Results for single layers: band gap, mean nearest-neighbour distance and energy above the bulk

This table gives calculated values of the band gap, mean nearest-neighbour distance and energy above the bulk for 14 single layers. All calculations were carried out with PBEsol+D3 in SIESTA.

```
crystal	band gap (eV)	mean nearest-neighbour distance (Å)	energy above the bulk (J/m²)
In3Se2S	1.869	2.592	0.40
SnSe2	0.778	2.735	0.41
GaTe	1.637	2.550	0.34
ZnGeBr6	1.313	2.532	0.27
Bi2Sb2Te3Se3	0.886	2.907	0.51
SiPbCS	0.544	2.041	0.28
In2TeSe	1.246	2.737	0.38
MgCdCl4	4.413	2.541	0.24
ZnBi2Se4	0.898	2.771	0.54
SnS2	1.448	2.587	0.42
Ga2TeSe	1.403	2.500	0.38
AgBiPCl	0.000	2.630	1.11
Al2SeS	1.995	2.391	0.31
Ga4SeS3	2.540	2.361	0.38
```

As the mean nearest-neighbour distance becomes larger, the energy above the bulk mostly becomes higher too, with some exceptions. In2TeSe and SnS2 go against this tendency. The mean nearest-neighbour distance is larger for In2TeSe (2.737 Å) than for SnS2 (2.587 Å), whereas the energy above the bulk of In2TeSe, 0.38 J/m², is lower than that of SnS2, 0.42 J/m². MgCdCl4 likewise does not follow the trend when set against Ga4SeS3. Its mean nearest-neighbour distance is larger (2.541 Å versus 2.361 Å), whereas its energy above the bulk is lower (0.24 J/m² versus 0.38 J/m²). Of the crystals in the table, Bi2Sb2Te3Se3 has the largest mean nearest-neighbour distance (2.907 Å) and SiPbCS the smallest mean nearest-neighbour distance (2.041 Å).